# Longitudinal speed of sound, Debye temperature, shear modulus and density of states near the Fermi level for a set of crystals that contain platinum

We calculated the longitudinal speed of sound, Debye temperature, shear modulus and density of states near the Fermi level of 6 crystals that contain platinum with r2SCAN, using VASP 6.6.1, and collected the results in the table below.

```
crystal                longitudinal speed of sound (km/s)  elastic Debye temperature (K)  shear modulus (GPa)  DOS within 0.2 eV of the Fermi level (states/eV per atom)
MnPtSb (half-Heusler)                               4.029                         232.21                 36.4                                                        0.3
Pd3Pt (Cu3Au type)                                  4.387                         252.54                 48.7                                                        1.8
PtGe2 (Pnnm)                                        4.428                         302.62                 59.9                                                        0.3
YPt2 (cubic Laves)                                  4.484                         298.18                 80.3                                                        0.5
CoPtSi (half-Heusler)                               5.379                         376.30                 83.0                                                        0.4
TiPt3 (Cu3Au type)                                  4.903                         351.54                118.8                                                        0.3
```

The Debye temperature does not follow the density of states near the Fermi level in any obvious way here.